**Volume per atom and density of states near the Fermi level for a set of crystals of three elements**

Calculations with SIESTA at the PBEsol level have now been completed for 9 crystals of three elements, and the table gives their volume per atom and density of states near the Fermi level.

```
crystal          structure  volume per atom (Å³)  DOS within 0.2 eV of the Fermi level (states/eV per atom)
BaWO3     cubic perovskite                 13.12                                                      0.331
Zr2InC            P6_3/mmc                 18.00                                                      0.286
Pt6WMo2               C2/m                 14.91                                                      0.550
Cr2S3O3               Cmmm                 16.05                                                      0.444
CuAu3Bi4              P2/m                 24.21                                                      0.397
Hg3Te2Se             P-3m1                 26.09                                                      0.494
ZrCo2Si2            I4/mmm                 13.22                                                      0.521
ScZn3B               Pm-3m                 14.09                                                      0.569
Cu2BC2              I4/mmm                  9.41                                                      0.336
```

No clear connection between volume per atom and density of states near the Fermi level appears in these results. Among these crystals, ScZn3B has the highest density of states near the Fermi level (0.569 states/eV per atom) and Zr2InC the lowest (0.286 states/eV per atom). The volume per atom of BaWO3 (13.12 Å³) is close to that of ZrCo2Si2 (13.22 Å³), but the density of states near the Fermi level is not: 0.331 states/eV per atom compared with 0.521 states/eV per atom.